## Band gap, electron affinity and ionisation energy for a set of films that contain silver

The following values of band gap, electron affinity and ionisation energy were computed for 17 films that contain silver. All calculations were performed with HSE06@PBE in GPAW. Prior to these calculations, each crystal structure was relaxed with r2SCAN.

\begin{tabular}{lrrrrr}
\hline
crystal & crystal structure & film & band gap (eV) & electron affinity (eV) & ionisation energy (eV) \\
\hline
TlAgTe(010) & Pnma & 7.3 Å & 1.26 & 3.8 & 5.07 \\
GaInAg2Se4(100) & I-4 & 9.0 Å & 1.48 & 4.8 & 6.27 \\
AgInTe2(110) & I-42d & 9.1 Å & 1.77 & 3.9 & 5.66 \\
CsAg2I3(001) & – & 12 Å, Ag at the surface & 1.85 & 5.3 & 7.12 \\
SrAgSF(100) & P4/nmm & 8.1 Å & 1.92 & 2.7 & 4.63 \\
AgBr(110) & rock salt & 14.0 Å & 2.03 & 4.4 & 6.47 \\
Ag4TeSe(010) & Pc & 4.3 Å & 2.03 & 3.6 & 5.67 \\
GaAgO2(11-20) & R-3m & 4.5 Å & 2.11 & 4.2 & 6.32 \\
AlAgO2(010) & Pna2\_1 & 6.9 Å & 2.38 & 4.7 & 7.10 \\
Ag2CO3(001) & P2\_1/m & 4.9 Å & 2.90 & 4.0 & 6.85 \\
Ag2SO4(010) & Fddd & 8.5 Å & 3.05 & 4.5 & 7.56 \\
InAgS2(110) & I-42d & 4.2 Å & 3.09 & 3.8 & 6.89 \\
KAgBr2(10-10) & P-3m1 & 14.7 Å & 3.35 & 3.1 & 6.43 \\
Ag2S(010) & Cmcm & 3.5 Å & 3.40 & 3.3 & 6.74 \\
AgGaS2(110) & I-42d & 4.1 Å & 3.64 & 3.5 & 7.12 \\
AgReO4(001) & I4\_1/a & 8.5 Å & 3.72 & 4.8 & 8.47 \\
AgHF2(11-20) & R-3m & 3.7 Å & 4.49 & 3.5 & 8.00 \\
\hline
\end{tabular}

The ionisation energy and the band gap are seen to rise together in most cases, so that crystals with a higher ionisation energy tend to show a larger band gap. If CsAg2I3(001) is compared with KAgBr2(10-10), the tendency is seen to be reversed. The ionisation energy of CsAg2I3(001) (7.12 eV) is higher than that of KAgBr2(10-10) (6.43 eV), whereas its band gap (1.85 eV) is smaller than that of KAgBr2(10-10) (3.35 eV).